This table holds maximum gap near the Fermi level and defect formation energy for 14 point defects in crystals that contain indium. The values come from PBE calculations in SIESTA.

| crystal | crystal structure | defect | max. gap near the Fermi level (eV) | defect formation energy (eV) |
|---|---|---|---|---|
| ScGaIn2O6 | R3 | Ga-on-In antisite (site 2 of 2), cell of 40 atoms | 2.1 | -0.433 |
| Al3GaIn2N6 | Cm | F interstitial, cell of 37 atoms | 1.7 | -0.133 |
| InHF2 | P4/mmm | H vacancy, cell of 31 atoms | 1.4 | 0.332 |
| GaInO3 | R-3 | H interstitial, cell of 41 atoms | 1.3 | 0.720 |
| In2PN | P-4m2 | N vacancy, cell of 31 atoms | 0.3 | 0.856 |
| In5BN6 | Cm | N interstitial, cell of 37 atoms | 0.2 | 1.879 |
| InBi2SbTe6 | – | Bi vacancy (site 1 of 2), sheet, cell of 19 atoms | 0.4 | 2.055 |
| AlIn5N6 | P3m1 | N vacancy (site 4 of 6), cell of 35 atoms | 0.3 | 2.191 |
| GaInN2 | P3m1 | N interstitial, cell of 37 atoms | 0.3 | 3.028 |
| AlInP2 | P-4m2 | P-on-Al antisite, cell of 32 atoms | 0.6 | 3.053 |
| Al5GaIn2N8 | P3m1 | In-on-Al antisite (site 5 of 5), cell of 48 atoms | 1.1 | 3.120 |
| LiInSe2 | Pna2_1 | In vacancy, cell of 31 atoms | 1.3 | 4.088 |
| Sc3InN4 | C2/m | N vacancy (next to 6 Sc), cell of 31 atoms | 0.7 | 4.196 |
| AlInO3 | R3c | In vacancy, cell of 39 atoms | 2.1 | 7.598 |

Across these entries, defect formation energy and maximum gap near the Fermi level vary without a clear connection. The pure elements serve as the reservoir for exchanged atoms, and every defect is neutral.